### Crystals that contain indium and their calculated band gaps

The following table reports calculated band gaps for 10 crystals that contain indium. The calculations were made with SCAN, and VASP was used throughout. These calculations start from structures that had been relaxed with PBEsol. It should be understood that the mean atomic mass follows from the formula and is not a calculated result.

| crystal | structure | mean atomic mass (u) | band gap (eV) |
|---|---|---|---|
| Ga3In2N5 | R3m | 51 | 0.449 |
| Al3InN4 | P4/mmm | 31 | 2.846 |
| In2O3 | R-3c | 56 | 1.676 |
| Lu6ZnInC2 | P4/mmm | 125 | 0.000 |
| In2PN | P-4m2 | 69 | 0.000 |
| GaIn2AsN2 | Imm2 | 67 | 0.000 |
| In2SbAs | P3m1 | 107 | 0.000 |
| AlGaInSb3 | P3m1 | 96 | 0.000 |
| GaInAsP | Pmm2 | 73 | 0.602 |
| GaInN2 | Cm | 53 | 0.765 |

The mean atomic mass generally decreases as the band gap increases. Where the band gap is larger, the mean atomic mass is for the most part lower. An exception is found in In2O3 and Ga3In2N5. The band gap of In2O3 is larger (1.676 eV against 0.449 eV), but its mean atomic mass, at 56 u, is higher than that of Ga3In2N5, at 51 u. It should be borne in mind that such calculations do not establish whether all these crystals can be made. Some of them are purely hypothetical.